Here we have calculated the surface energy, work function and density of states near the Fermi level for 8 films that contain lanthanum, using PBE as the method and SIESTA as the program, and collected the results in a table.

| crystal | crystal structure | film | surface energy (J/m²) | work function (eV) | DOS within 0.2 eV of the Fermi level (states/eV per atom) |
|---|---|---|---|---|---|
| LaMn2Si2(101) | I4/mmm | 11.3 Å | 1.731 | 4.38 | 0.769 |
| LiLaVO4(100) | P4/nmm | 7.6 Å | 0.819 | 2.77 | 0.319 |
| LaMg(110) | CsCl type | 8.4 Å | 0.891 | 2.54 | 1.060 |
| La2CdCu2(100) | Cmmm | 6.5 Å | 1.193 | 2.54 | 1.135 |
| La3In(111) | Cu3Au type | 14.7 Å | 0.828 | 2.39 | 1.294 |
| La2ZnAu(110) | P4/mmm | 10.7 Å | 0.960 | 2.14 | 0.993 |
| La6MgIn(010) | Cm | 5.6 Å | 0.908 | 2.08 | 1.639 |
| LaY(11-20) | R3m | 7.4 Å | 1.038 | 1.95 | 1.587 |

- Of all the crystals listed, La6MgIn(010) has the highest density of states near the Fermi level (1.639 states/eV per atom) and LiLaVO4(100) the lowest (0.319 states/eV per atom).
- As a rule of thumb for this table, a higher density of states near the Fermi level mostly comes with a smaller work function, even if not every pair of crystals follows it.
- The comparison of La2CdCu2(100) with La2ZnAu(110) goes against the trend. Although La2CdCu2(100) has the higher density of states near the Fermi level of the two, 1.135 states/eV per atom rather than 0.993 states/eV per atom, its work function is larger: 2.54 eV against 2.14 eV.